The table below lists the shear modulus and volume per atom of 10 crystals of space group P4/mmm. All values were calculated with MACE-MPA-0 in MACE 0.3.16.

```
crystal    shear modulus (GPa)  volume per atom (Å³)
AlInSe2                   20.2                  23.5
Pt6PbSb                   24.7                  17.4
Mg2ZnPd                   29.4                  16.7
Sc2PN                     86.5                  15.4
Nb2CoIr                   68.4                  15.3
CuMo                      56.8                  13.9
Ca2TiSnO6                 92.2                  12.6
Fe4Co3Pt                  74.1                  12.3
Hf3NbO8                  102.0                  10.8
TiNbN2                   111.1                  10.3
```

As a rule, crystals with a larger volume per atom have a lower shear modulus, though the rule does not hold in every case. One exception is given by Sc2PN and CuMo, with values of volume per atom of 15.4 Å³ and 13.9 Å³ and values of shear modulus of 86.5 GPa and 56.8 GPa. Here the crystal with the larger volume per atom, Sc2PN, has the higher shear modulus.